For 18 crystals of three elements, the table gives the onset of strong absorption, reflectance at 589 nm and band gap. These are calculated values, obtained with TASK in VASP. The crystal structures used here had been relaxed beforehand with HSE06.

```
crystal,onset of absorption above 10 per μm (eV),reflectance at 589 nm (%),band gap (eV)
MgSiO3 (R-3),9.5,5,8.87
SiC2N4 (Pn-3m),5.7,5,5.58
Ca2GeO4 (I4/mmm),6.4,8,4.98
LaAlO3 (cubic perovskite),5.8,11,4.86
Ba2SnO4 (I4/mmm),5.5,9,4.29
YAlO3 (cubic perovskite),6.1,10,4.23
Al2TeS2 (I4_1md),4.3,14,3.82
Mg5CdO6 (P-6m2),6.5,6,3.25
Ga2TeS2 (I4_1md),3.6,17,3.13
PbTiO3 (P4mm),4.2,16,2.85
MgGeP2 (I-42d),3.1,24,2.21
MgSiAs2 (I-42d),3.3,24,2.13
CuBSe2 (I-42d),3.1,25,2.11
CaAg2S2 (P-3m1),3.9,19,1.98
TiSnO3 (P4mm),3.2,17,1.83
Mg3BN3 (P4/mmm),4.5,12,1.55
BeGeP2 (I-42d),3.3,27,1.36
Mg5HgO6 (P-6m2),6.2,6,0.69
```

Crystals with a higher onset of strong absorption mostly have a lower reflectance at 589 nm. Ca2GeO4 and SiC2N4 go against this. Although Ca2GeO4 has the higher onset of strong absorption of the two (6.4 eV and 5.7 eV), its reflectance at 589 nm of 8 % is higher than the 5 % of SiC2N4. The 9 crystals that contain oxygen have a mean onset of strong absorption of 5.9 eV, the others one of 3.9 eV.